The following table summarizes the Fermi velocity, volume per atom and density of states near the Fermi level of 7 crystals that contain aluminium, as calculated with GPAW at the r2SCAN level. Unlike the other columns, the mean atomic mass is determined by the composition alone and was not calculated.

\begin{tabular}{lrrrr}
\hline
crystal & mean Fermi velocity (×10⁵ m/s) & mean atomic mass (u) & volume per atom (Å³) & DOS within 0.2 eV of the Fermi level (states/eV per atom) \\
\hline
AlMo2 (I4/mmm) & 3.53 & 72.96 & 15.480 & 0.78 \\
VAlCo2 (Heusler) & 3.24 & 48.95 & 11.785 & 0.31 \\
AlCu (WC type) & 8.53 & 45.26 & 13.298 & 0.22 \\
TiAl3 (Pmm2) & 4.84 & 32.20 & 15.958 & 0.61 \\
TiAl3 (Cu3Au type) & 5.43 & 32.20 & 15.484 & 0.55 \\
CaAlSi (P-6m2) & 6.79 & 31.72 & 22.401 & 0.32 \\
LiAl2Cu (Heusler) & 9.11 & 31.11 & 13.472 & 0.20 \\
\hline
\end{tabular}

Among the crystals considered, LiAl2Cu has the highest Fermi velocity, at 9.11 ×10⁵ m/s, while the lowest Fermi velocity, 3.24 ×10⁵ m/s, is obtained for VAlCo2. On the whole, crystals with a higher Fermi velocity are found to have a lower mean atomic mass. An exception is found for AlCu and TiAl3 (Pmm2). The Fermi velocity of AlCu is higher (8.53 ×10⁵ m/s against 4.84 ×10⁵ m/s), yet its mean atomic mass is higher (45.26 u against 32.20 u).